**Log entry, crystals that contain bismuth: Grüneisen parameter, transverse speed of sound and Drude plasma energy**

The table below lists the Grüneisen parameter, transverse speed of sound and Drude plasma energy of 7 crystals that contain bismuth, all calculated with PBEsol in VASP 6.6.1.

| crystal | structure | Grüneisen parameter at 300 K | transverse speed of sound (km/s) | Drude plasma energy (eV) |
|---|---|---|---|---|
| LaBi | rock salt | 1.505 | 1.9 | 1.69 |
| MgCuBi | half-Heusler | 1.743 | 2.1 | 3.86 |
| MgNiBi | half-Heusler | 1.689 | 2.2 | 5.64 |
| RhBi | NiAs type | 2.136 | 2.0 | 6.28 |
| NiBi | NiAs type | 1.984 | 1.9 | 6.49 |
| PtBi | NiAs type | 2.099 | 1.5 | 7.18 |
| Au2SnBi | P-6m2 | 2.152 | 1.3 | 7.20 |

The highest Drude plasma energy belongs to Au2SnBi, with 7.20 eV, and the lowest Drude plasma energy to LaBi, with 1.69 eV. The Grüneisen parameter and the Drude plasma energy mostly rise together here, with a few crystals out of step. For MgCuBi and MgNiBi the rule breaks down. The Grüneisen parameter is 1.743 for MgCuBi and 1.689 for MgNiBi, while the Drude plasma energy is 3.86 eV for MgCuBi and 5.64 eV for MgNiBi, so the Drude plasma energy of MgCuBi is lower.